## Computed band gaps of crystals that contain nitrogen

Here are band gaps for 9 crystals that contain nitrogen. The calculations used r2SCAN and were carried out in VASP. Geometries were taken from a PBEsol relaxation done beforehand. The column of mean atomic mass comes from the chemical formula alone.

| crystal | structure | band gap (eV) | mean atomic mass (u) |
|---|---|---|---|
| Li4NCl | R-3m | 2.23 | 12.9 |
| ZrSi4GeN8 | Pm | 3.03 | 27.7 |
| AlGa2BN4 | P3m1 | 3.48 | 29.2 |
| YScAl2N4 | Fmmm | 1.15 | 30.5 |
| ScAlGaN3 | Imm2 | 2.15 | 30.6 |
| VN | wurtzite | 0.00 | 32.5 |
| HfTiCrN3 | P3m1 | 0.00 | 53.4 |
| HfTaVN3 | P3m1 | 0.00 | 75.4 |
| W2MoN3 | R32 | 0.00 | 84.3 |

The mean band gap is 2.26 eV for the 3 crystals that contain aluminium. For the remaining crystals it is 0.88 eV. Where the mean atomic mass is higher, the band gap is usually smaller. Compare AlGa2BN4 with Li4NCl. The mean atomic mass of AlGa2BN4, 29.2 u, is higher than the 12.9 u of Li4NCl. The band gap of AlGa2BN4, 3.48 eV, is larger than the 2.23 eV of Li4NCl. This goes against the tendency.